For 8 crystals that contain copper, the table gives density, Young's modulus and elastic constant C12. The values come from r2SCAN calculations that I run in the unnamed code.

```
crystal      structure  density (g/cm³)  Young's modulus (GPa)  C12 (GPa)
CuRuW2          I4/mmm             15.5                    258        299
Cu6PtAs          Fm-3m             10.7                    130        142
Al2CuIr         P4/mmm              9.8                    233        133
InCuO2            R-3m              6.4                    109         81
InCuO2        P6_3/mmc              6.4                    109         81
AlCuSe2          I-42d              4.8                     82         57
CuSnPF          P4/mmm              5.6                    101         39
Ga3CuAs2Se2      P-4m2              5.4                     98         28
```

CuRuW2 has the highest elastic constant C12 in the table, 299 GPa, and Ga3CuAs2Se2 the lowest, 28 GPa. As a rule, though not a strict one, a crystal with a higher elastic constant C12 also has a higher density. Compare AlCuSe2 with CuSnPF. The elastic constant C12 is 57 GPa for AlCuSe2 and 39 GPa for CuSnPF. The density is 4.8 g/cm³ and 5.6 g/cm³. So AlCuSe2 has the higher elastic constant C12 and yet the lower density.